The following values of density and minimum optical phonon frequency were obtained from MACE-MPA-0 calculations in MACE for 8 crystals of three elements.

\begin{tabular}{lrrr}
\hline
crystal & structure & density (g/cm³) & min. optical phonon at Γ (cm⁻¹) \\
\hline
Li2CO3 & P6\_3/mcm & 2.411 & 99.8 \\
TiSiO4 & I-4m2 & 3.748 & 231.2 \\
Zn5SeS4 & R3m & 4.248 & 43.3 \\
TiAlCu & I4mm & 5.324 & 153.5 \\
Zr3HfSe8 & P-43m & 6.173 & 46.5 \\
Ni2AsP & C2/m & 6.863 & 65.4 \\
NdAgO2 & I4\_1/amd & 7.265 & -33.7 \\
TaSO & Cmmm & 8.185 & 32.6 \\
\hline
\end{tabular}

The minimum optical phonon frequency broadly runs against the density: where the density is higher, the minimum optical phonon frequency is mostly lower. One exception concerns Ni2AsP and Zn5SeS4. The density is higher for Ni2AsP (6.863 g/cm³) than for Zn5SeS4 (4.248 g/cm³), while the minimum optical phonon frequency of Ni2AsP, at 65.4 cm⁻¹, is higher than that of Zn5SeS4, at 43.3 cm⁻¹. The highest density in the table belongs to TaSO, at 8.185 g/cm³, and the lowest to Li2CO3, at 2.411 g/cm³.

Where the table gives a negative phonon frequency, the frequency is in fact imaginary. This means the structure cannot be regarded as stable in this form.